### Computed longitudinal speed of sound, effective electron mass and elastic constant C11 for selected crystals of three elements

The values in the table were not taken from experiment but calculated with PBE in VASP: they gave the longitudinal speed of sound, effective electron mass and elastic constant C11 of 13 crystals of three elements.

```
crystal	structure	longitudinal speed of sound (km/s)	electron mass (mₑ)	C11 (GPa)
AlInS3	R-3	5.637	0.126	139.7
Cs2IBr	P4/mmm	2.097	0.310	23.9
LaAlO3	R-3c	6.439	0.969	288.7
Ga3BAs4	P-43m	5.188	0.229	121.2
La2CdS4	spinel	4.291	0.255	73.9
Cd2SeS	P3m1	3.736	0.079	70.8
Cs2SiF6	Fm-3m	2.596	0.519	24.8
HfCdO3	R32	4.822	0.330	218.4
Ga3As2P	P3m1	5.111	0.038	130.9
Ti2Si3C5	R3m	9.307	0.847	360.1
Al4As3P	I-42m	6.182	0.314	109.0
SnSiO4	F-43m	7.228	0.470	118.8
AlBO3	R-3c	10.483	0.870	480.2
```

Reading down the column, we found the highest longitudinal speed of sound for AlBO3 (10.483 km/s) and the lowest longitudinal speed of sound for Cs2IBr (2.097 km/s). On the whole, the elastic constant C11 was higher where the longitudinal speed of sound was higher. For Al4As3P compared with HfCdO3, the tendency was reversed. The longitudinal speed of sound was 6.182 km/s against 4.822 km/s, while the elastic constant C11 was 109.0 GPa against 218.4 GPa, so Al4As3P had the higher longitudinal speed of sound and still the lower elastic constant C11. The 4 crystals that contain oxygen had a mean longitudinal speed of sound of 7.243 km/s, against 4.905 km/s for the rest.